The following table brings together 16 films with (110) faces, with density of states near the Fermi level and work function for each, as calculated with PBE in the program GPAW.

```
crystal             crystal structure                     film  DOS within 0.2 eV of the Fermi level (states/eV per atom)  work function (eV)
Na3Y3InTl2Ag3(110)                  –   8 Å, Tl at the surface                                                      0.816                 3.4
Ti3Co2Mo(110)                    Fmm2                    4.3 Å                                                      1.198                 3.6
Zr2CuOs(110)                   P4/mmm                    4.6 Å                                                      0.926                 3.9
Sn(110)                        I4/mmm                   15.1 Å                                                      0.524                 4.0
CuSn4(110)                       Ccce                    8.5 Å                                                      0.433                 4.0
AlNiCu(110)              half-Heusler                    9.9 Å                                                      0.493                 4.3
Ni(110)                           fcc                    9.9 Å                                                      1.726                 4.5
Ti2SiGe(110)                        –   7 Å, Ge at the surface                                                      0.861                 4.5
Ag2W3(110)                          –  11 Å, Ag at the surface                                                      0.667                 4.6
Nb(110)                           bcc                    7.0 Å                                                      1.382                 4.6
FeNi(110)                           –   8 Å, Ni at the surface                                                      0.971                 4.7
Fe3Si(110)                      Fm-3m                    5.9 Å                                                      0.975                 4.8
V(110)                            bcc                    6.4 Å                                                      1.717                 4.8
WMoSi4(110)                      Cmme                    3.9 Å                                                      0.630                 4.9
VAu4(110)                        I4/m                   13.8 Å                                                      0.945                 4.9
CdTe(110)                   rock salt                   12.9 Å                                                      0.311                 4.9
```

Of all the crystals listed, Ni(110) has the highest density of states near the Fermi level, namely 1.726 states/eV per atom, and CdTe(110) the lowest, namely 0.311 states/eV per atom. No consistent relation between the density of states near the Fermi level and the work function emerges from these values.